**Crystals that contain oxygen and their mean nearest-neighbour distance, formation energy and minimum direct gap**

The mean nearest-neighbour distance, formation energy and minimum direct gap shown here for 14 crystals that contain oxygen were obtained by calculation, with LDA as the method and the unnamed code as the program. The mean atomic mass in the table is taken from the formula rather than from the calculations.

```
crystal     structure  mean atomic mass (u)  mean nearest-neighbour distance (Å)  formation energy (eV/atom)  minimum direct gap (eV)
Li8SiO6        P6_3cm                 11.97                               1.8104                       −2.44                      4.9
MgSiO3            R-3                 20.08                               1.7999                       −3.13                      6.5
LuTaO4          P-4m2                 69.99                               2.0568                       −3.43                      2.7
ScAlO3            R3c                 23.99                               1.8934                       −3.63                      4.9
Ga3InCu4O8       C2/m                 44.14                               1.8605                       −1.50                      1.0
BaBiAsO6         P312                 57.47                               1.9634                       −1.84                      1.9
WMoO6          P42_12                 46.97                               1.8081                       −2.34                      0.6
SrSc2ZrO6         R32                 36.48                               2.0264                       −3.59                      3.1
LiGePO5          Pnma                 23.82                               1.6572                       −2.38                      3.6
ZrSiGe2O8        C2/m                 32.71                               1.8323                       −2.64                      2.4
Li2BiSbO6        P4/m                 44.06                               2.0513                       −1.53                      0.9
Zn6SnO8         Fm-3m                 42.60                               2.0846                       −1.59                      1.2
Lu3GaO6            R3                 69.06                               2.0465                       −3.39                      3.9
Li2TaNbO6        C2/m                 38.37                               1.9615                       −2.88                      3.7
```

No crystal in the table exceeds MgSiO3 in minimum direct gap, which reaches 6.5 eV there, and none falls below WMoO6, at 0.6 eV. There is an inverse tendency here: a higher formation energy usually comes with a smaller minimum direct gap.

The tendency does not always hold. For Li8SiO6 the formation energy is −2.44 eV/atom, for LuTaO4 it is −3.43 eV/atom. The minimum direct gap of Li8SiO6 is 4.9 eV, which is larger than the 2.7 eV of LuTaO4. With formation energies of −2.34 eV/atom and −2.38 eV/atom, WMoO6 and LiGePO5 are nearly level, whereas their minimum direct gaps of 0.6 eV and 3.6 eV are not. The mean minimum direct gap is 4.6 eV for the 3 crystals that contain silicon and 2.5 eV for all the others.